The ionisation energy and band gap of sheets that contain cadmium

Listed below are 7 sheets that contain cadmium with their ionisation energy and band gap, each worked out in VASP with HSEsol. For the geometry, we relied on structures that had already been relaxed with PBEsol.

| crystal | ionisation energy (eV) | band gap (eV) |
|---|---|---|
| CdGeCl6 | 8.7 | 4.047 |
| CdGeBr6 | 7.8 | 2.645 |
| CdGeBr2Cl4 | 8.3 | 3.460 |
| CaCdCl4 | 9.0 | 5.559 |
| CdBi2S4 | 6.7 | 1.707 |
| CdGeBr4Cl2 | 8.0 | 2.982 |
| ZnCdBr4 | 7.9 | 4.637 |

The band gap ranges from 1.707 eV for CdBi2S4 up to 5.559 eV for CaCdCl4. As a rule of thumb, the band gap tends to be larger where the ionisation energy is higher. There are exceptions. Not all crystals follow this pattern. The ionisation energy is higher for CdGeBr2Cl4 (8.3 eV) than for ZnCdBr4 (7.9 eV), whereas the band gap of CdGeBr2Cl4 (3.460 eV) is smaller than that of ZnCdBr4 (4.637 eV).